This memo covers 15 crystals of space group P4/nmm that contain platinum. Their mean nearest-neighbour distance and formation energy come from PET-OMat-S calculations run in UPET and are given in the table that follows.

```
crystal,mean nearest-neighbour distance (Å),formation energy (eV/atom)
SrPt2As2,2.718,-0.765
ThPt2Ge2,2.661,-0.921
TiPt,2.617,-0.797
PtW,2.739,-0.201
YPt2Si2,2.573,-1.100
Pt6SbAs,2.756,-0.108
NiPtAs,2.435,-0.168
CoNiPt4,2.629,-0.095
CePt2Si2,2.599,-1.095
PtSi,2.429,-0.594
TaPt,2.712,-0.622
LaPt2Si2,2.631,-1.124
FeCoPtMo,2.629,-0.110
SrPdPtAs2,2.714,-0.802
NiPt,2.537,-0.041
```

The formation energy spans a range from −1.124 eV/atom for LaPt2Si2 up to −0.041 eV/atom for NiPt. Knowing the mean nearest-neighbour distance of a crystal in this set does not tell you much about its formation energy. The mean formation energy is −0.101 eV/atom among the 3 crystals that contain nickel and −0.687 eV/atom among those that do not. TiPt and CoNiPt4 have nearly the same mean nearest-neighbour distance (2.617 Å and 2.629 Å), but clearly different formation energy: −0.797 eV/atom against −0.095 eV/atom.